Below are density and mean nearest-neighbour distance for 12 crystals that contain carbon, as obtained from calculations with PET-OMAD-S in UPET. The column for mean atomic mass is computed from the formula alone.

| crystal | mean atomic mass (u) | density (g/cm³) | mean nearest-neighbour distance (Å) |
|---|---|---|---|
| SrC2S2N2 (C2/c) | 29.1 | 2.6 | 1.5182 |
| PbCO3 (Pnma) | 53.4 | 6.0 | 1.5391 |
| GeSiC2 (P6_3mc) | 31.2 | 4.7 | 1.9066 |
| WC (zinc blende) | 97.9 | 12.8 | 2.0198 |
| W2CO (P3m1) | 98.9 | 13.9 | 2.0392 |
| Mo2C (CdI2 type) | 68.0 | 9.2 | 2.0997 |
| TiCr3Al2C2 (P3m1) | 35.2 | 5.1 | 2.1402 |
| Ti3Mo3C2N4 (P-3m1) | 42.6 | 7.1 | 2.1527 |
| Nb2WCN2 (P3m1) | 68.3 | 10.7 | 2.1869 |
| Ti4AlCdC2 (P-6m2) | 44.4 | 5.2 | 2.3049 |
| ScZr2C3 (I4/mmm) | 43.9 | 5.8 | 2.3169 |
| In2TeC (R-3m) | 92.3 | 7.7 | 2.5878 |

In2TeC has the largest mean nearest-neighbour distance, at 2.5878 Å. SrC2S2N2 has the smallest, at 1.5182 Å. In this table, mean atomic mass and mean nearest-neighbour distance appear unrelated.